# Crystals that contain germanium, with calculated transverse speed of sound, formation energy and Young's modulus

SevenNet was used to calculate the transverse speed of sound, formation energy and Young's modulus of 12 crystals that contain germanium with SevenNet-l3i5, and the results were entered in the table.

```
crystal             transverse speed of sound (km/s)  formation energy (eV/atom)  Young's modulus (GPa)
VGaGe (Fdd2)                                   2.767                     -0.2212                    149
Ba2HfGeO6 (P4/mmm)                             3.659                     -2.7343                    247
Pd2Pt2SiGe (Pmmm)                              1.539                     -0.5851                     80
ZnCu2GeTeSe3 (P1)                              1.902                     -0.3201                     53
Mg2Ge3O8 (P6_3mc)                              3.826                     -1.9827                    179
HfTa2Ge6 (C222)                                2.603                     -0.3138                    183
HfSi5Ge6 (Cm)                                  2.263                      0.1077                     66
Mg2SiGeO6 (Cm)                                 4.285                     -2.4375                    172
Ta3Co3SiGe2 (P-6)                              2.127                     -0.4495                    146
ZrTiSi3Ge (C2)                                 3.478                     -0.5096                    159
Y2SiGeO7 (Cm)                                  3.470                     -2.9061                    135
Zr2ZnNiGe2 (Immm)                              2.524                     -0.6802                    127
```

Crystals with a higher Young's modulus tended to have a higher transverse speed of sound as well. An exception was HfTa2Ge6: its Young's modulus of 183 GPa was higher than the 159 GPa of ZrTiSi3Ge, yet its transverse speed of sound, 2.603 km/s, was lower than that of ZrTiSi3Ge, 3.478 km/s. Mg2SiGeO6 showed the highest transverse speed of sound in the table (4.285 km/s), while the lowest transverse speed of sound, 1.539 km/s, was found for Pd2Pt2SiGe.